### Nitrogen-doped crystals that contain carbon compared by substitution energy, distance to the site's neighbours, maximum gap near the Fermi level and change in volume per atom

Below are 10 nitrogen-doped crystals that contain carbon with their substitution energy, distance to the site's neighbours, maximum gap near the Fermi level and change in volume per atom, as calculated using VASP with r2SCAN.

```
crystal  crystal structure                     defect  substitution energy (eV)  mean distance to neighbours (Å)  max. gap near the Fermi level (eV)  change in volume (%)
ScAlCO                R-3m  N-doped, cell of 32 atoms                     -1.92                           1.9805                                 0.8                  -0.8
HfSiC2                P3m1  N-doped, cell of 32 atoms                     -2.53                           1.7951                                 1.0                  -0.8
SiSn5C6               P31m  N-doped, cell of 36 atoms                      0.03                           2.1709                                 1.4                   0.3
GeSiC2               P-4m2  N-doped, cell of 32 atoms                      0.05                           1.9349                                 1.5                  -0.6
GeC            zinc blende  N-doped, cell of 32 atoms                      0.58                           2.0132                                 1.6                  -0.3
SiC            zinc blende  N-doped, cell of 54 atoms                     -0.46                           1.9117                                 1.7                  -0.5
Si3SnC4              P-43m  N-doped, cell of 32 atoms                      0.02                           1.9951                                 1.7                  -0.5
SiGe5C6               P31m  N-doped, cell of 36 atoms                      0.91                           2.0019                                 2.4                   0.2
Si5SnC6                 R3  N-doped, cell of 48 atoms                      0.89                           1.9553                                 2.8                  -0.2
LiC                   Immm  N-doped, cell of 32 atoms                     -0.37                           1.2238                                 3.2                  -1.5
```

At the top of the substitution energy range sits N-doped SiGe5C6 with 0.91 eV. At the bottom is N-doped HfSiC2 with -2.53 eV. As a general tendency, a larger change in volume per atom goes with a higher substitution energy in this table. One exception: N-doped SiSn5C6 has the larger change in volume per atom (0.3 % against -0.3 % for N-doped GeC), yet its substitution energy (0.03 eV) is lower than that of N-doped GeC (0.58 eV). Mean substitution energy: 0.51 eV for the 3 crystals that contain germanium, -0.62 eV for all others. Defect energies here are for neutral defects, with atoms exchanged with the pure elements.